Crystals with the cubic perovskite structure: elastic constant C44 and lattice parameter a

The following table gathers 6 crystals with the cubic perovskite structure. For each of them, the elastic constant C44 and lattice parameter a were obtained by calculation with LDA in the unnamed code.

```
crystal  C44 (GPa)  a (Å)
BaFeO3         133   3.84
RbAgF3          15   4.26
PbZrO3          66   4.11
HfPbO3          72   4.08
AlInO3         104   3.64
NaSbO3          86   3.88
```

The highest elastic constant C44 in the table belongs to BaFeO3 (133 GPa), the lowest to RbAgF3 (15 GPa). Crystals with a larger lattice parameter a tend to have a lower elastic constant C44, though the rule is not without exceptions. The tendency does not hold for BaFeO3 and AlInO3. Here the crystal with the larger lattice parameter a, BaFeO3 (3.84 Å against 3.64 Å), has the higher elastic constant C44: 133 GPa against 104 GPa.